Here you find 15 point defects in crystals that contain tin, each with its distance to the site's neighbours and change in volume per atom. These numbers come from SevenNet-l3i5+D3(BJ) calculations run in SevenNet 0.13.0.

```
crystal     crystal structure                                                               defect  mean distance to neighbours (Å)  change in volume (%)
SnPbI4                   R-3m                                           Bi-doped, cell of 24 atoms                           3.1336                -0.236
ZrSn3Se8                P-3m1                                                              4.17% I                           3.0569                 2.521
CsRbSnI6                F-43m                                                             16.7% Te                           2.9330                -5.313
ZrSn3S8                  C2/m                                                             12.5% Sb                           2.8624                 7.787
HfSnSeS3                 P3m1                                           Cl-doped, cell of 24 atoms                           2.6661                 0.083
PtSnS4                   P2/m                                           In-doped, cell of 24 atoms                           2.5981                -1.438
Sn3Se4S2                P-3m1                                                              12.5% P                           2.5852                -0.959
NbCoSn                  I-4m2  Fe-doped, −1.5% biaxial strain in the (001) plane, cell of 24 atoms                           2.5242                -0.195
MgScGaSnN4                 Pm                                           Si-doped, cell of 32 atoms                           2.4666                 3.857
Cu2ZnSnSe4                I-4                                           Ga-doped, cell of 32 atoms                           2.4436                -1.611
Sn2Se3S                  P3m1                                            N-doped, cell of 24 atoms                           2.1909                -4.673
MgCdSn2O6                  R3                                                              16.7% N                           2.1868                 1.988
Si7SnC8                    Cm                                                             7.14% Bi                           2.1855                 3.943
TiSnO4                   Cmmm                                           Zr-doped, cell of 24 atoms                           2.1015                 2.957
Ge5SnN8                  R-3m                                            C-doped, cell of 28 atoms                           2.0025                 0.391
```

Looking at the distance to the site's neighbours column, the values range from 2.0025 Å for C-doped Ge5SnN8 up to 3.1336 Å for Bi-doped SnPbI4. If you sort the crystals by distance to the site's neighbours, the change in volume per atom does not rise or fall in any clear pattern. The distance to the site's neighbours is almost equal for N-doped Sn2Se3S (2.1909 Å) and MgCdSn2O6 with 16.7% N (2.1868 Å). Their change in volume per atom differs clearly, with -4.673 % against 1.988 %.